### Crystals of three elements: calculated density and mean nearest-neighbour distance

We consider 11 crystals of three elements. Their density and mean nearest-neighbour distance were calculated at the PBE level with the unnamed plane-wave code and are listed in the table. Only the mean atomic mass is not a computed quantity here, as it is determined by the formula.

| crystal | structure | density (g/cm³) | mean atomic mass (u) | mean nearest-neighbour distance (Å) |
|---|---|---|---|---|
| Si2GeN4 | R3m | 4.86 | 26 | 1.8594 |
| YMnO3 | R-3c | 5.60 | 38 | 2.0403 |
| NbCuO3 | R-3c | 6.02 | 41 | 1.9942 |
| Cs3FeF6 | Fm-3m | 4.23 | 57 | 2.3518 |
| Na2MgPb | P6_3/mmc | 3.91 | 69 | 3.1761 |
| ZrCoAs | P-42m | 7.19 | 75 | 2.5517 |
| InBSb2 | P3m1 | 5.79 | 92 | 2.4560 |
| CaGePb | half-Heusler | 5.71 | 107 | 3.1149 |
| Hf2SnC | P6_3/mmc | 11.54 | 122 | 2.4854 |
| Pt3Te4Se2 | Cm | 9.36 | 139 | 2.6406 |
| LuPtBi | half-Heusler | 12.90 | 193 | 2.8925 |

The highest density in the table belongs to LuPtBi (12.90 g/cm³), and the lowest to Na2MgPb (3.91 g/cm³). In general, the mean atomic mass is higher where the density is higher, with some exceptions. An example that departs from the trend is YMnO3. Its density of 5.60 g/cm³ lies above the 3.91 g/cm³ of Na2MgPb, yet its mean atomic mass is lower: 38 u against 69 u. Although the atoms of Na2MgPb are heavier, it is the less dense of the two because they take up more room, with a volume per atom of 29.474 Å³ against 11.374 Å³ for YMnO3. Density is the mean atomic mass divided by the volume per atom, so the larger volume accounts for the result. With almost equal densities (5.60 g/cm³ for YMnO3, 5.71 g/cm³ for CaGePb), the two crystals still differ distinctly in mean atomic mass: 38 u against 107 u.